The maximum zone-centre phonon frequency without LO shift, elastic constant C33 and bulk modulus of crystals that contain vanadium

Below are calculated values for 13 crystals that contain vanadium. The table gives the maximum zone-centre phonon frequency without LO shift, elastic constant C33 and bulk modulus, computed with PET-OMat-S in UPET.

```
crystal            max. phonon at Γ, no LO shift (cm⁻¹)  C33 (GPa)  bulk modulus (GPa)
V3As2Se3 (P-62m)                                    298       69.3               67.53
V4SeS7 (R3m)                                        386       90.3               45.63
TiVMnCu (P4mm)                                      316      163.6              157.87
V2CuAuTe4 (P-6m2)                                   262      180.0               43.79
Ti3VO8 (P-4m2)                                      613      187.4              173.76
Nb3V3Mn2 (R3m)                                      274      236.2              193.31
PrVSO2 (P4/mmm)                                     491      241.9              127.06
V2AlC (R3m)                                         698      300.8              168.31
VCo2 (CdI2 type)                                    255      338.1              178.46
TaVO4 (P-42_1m)                                     817      377.6              209.15
Zr2Hf2VN5 (R-3m)                                    552      391.6              238.38
NbV4C5 (I4/mmm)                                     681      563.6              274.28
VIr6Re (P-6m2)                                      241      723.3              363.18
```

The bulk modulus ranges from 43.79 GPa for V2CuAuTe4 to 363.18 GPa for VIr6Re. The elastic constant C33 and the bulk modulus tend to rise together. A higher elastic constant C33 usually comes with a higher bulk modulus.

V2CuAuTe4 and V3As2Se3 go against this. V2CuAuTe4 has a higher elastic constant C33 (180.0 GPa against 69.3 GPa), yet its bulk modulus is lower (43.79 GPa against 67.53 GPa). Likewise, PrVSO2 and Ti3VO8 run against the tendency. For PrVSO2, the elastic constant C33 is 241.9 GPa and the bulk modulus is 127.06 GPa. For Ti3VO8, the values are 187.4 GPa and 173.76 GPa. So PrVSO2 has the higher elastic constant C33 but the lower bulk modulus.